Results for point defects in crystals that contain nitrogen: distance to the site's neighbours, density of states near the Fermi level and change in volume per atom

Here are 13 point defects in crystals that contain nitrogen. For each one we give the distance to the site's neighbours, density of states near the Fermi level and change in volume per atom, calculated with PBEsol in Quantum ESPRESSO 7.5.

| crystal | crystal structure | defect | mean distance to neighbours (Å) | DOS within 0.4 eV of the Fermi level (states/eV per atom) | change in volume (%) |
|---|---|---|---|---|---|
| Hf2CN | R-3m | 25% Ti | 2.1971 | 0.26 | -4.4 |
| Zr2N | P4_2/mnm | O-doped, cell of 24 atoms | 2.2663 | 0.50 | -0.2 |
| Nb2N | P-31m | 16.7% Ta | 2.1365 | 0.41 | -0.1 |
| TiNbMo2N4 | P2/m | 25% W | 2.1551 | 0.33 | 0.2 |
| Hf4Nb2CN5 | P-3m1 | 20% O | 2.2783 | 0.29 | 0.3 |
| TiN | rock salt | 25% O | 2.1047 | 0.46 | 0.3 |
| Nb2PN | P6_3/mmc | 12.5% Se | 2.6706 | 0.53 | 1.1 |
| ZrTiCN | R3m | F-doped, cell of 28 atoms | 2.3702 | 0.30 | 1.2 |
| WN | WC type | 25% O, +0.8% biaxial strain in the (0001) plane | 2.2769 | 0.47 | 2.0 |
| ZrN | NiAs type | S-doped, cell of 36 atoms | 2.4738 | 0.40 | 2.3 |
| TiTa3W2N6 | P3m1 | 5.56% P | 2.3596 | 0.36 | 2.5 |
| Zr4CN3 | Pm-3m | 12.5% Pb | 2.4466 | 0.32 | 5.0 |
| TaNb4N5 | Amm2 | 20% Cl | 2.7286 | 0.31 | 11.7 |

TaNb4N5 with 20% Cl has the largest distance to the site's neighbours in the table, at 2.7286 Å. TiN with 25% O has the smallest distance to the site's neighbours, at 2.1047 Å. Crystals with a larger change in volume per atom tend to have a larger distance to the site's neighbours as well. TiTa3W2N6 with 5.56% P and Nb2PN with 12.5% Se break the pattern. TiTa3W2N6 with 5.56% P has the larger change in volume per atom, at 2.5 % against 1.1 %. Its distance to the site's neighbours, 2.3596 Å, is smaller than the 2.6706 Å of Nb2PN with 12.5% Se.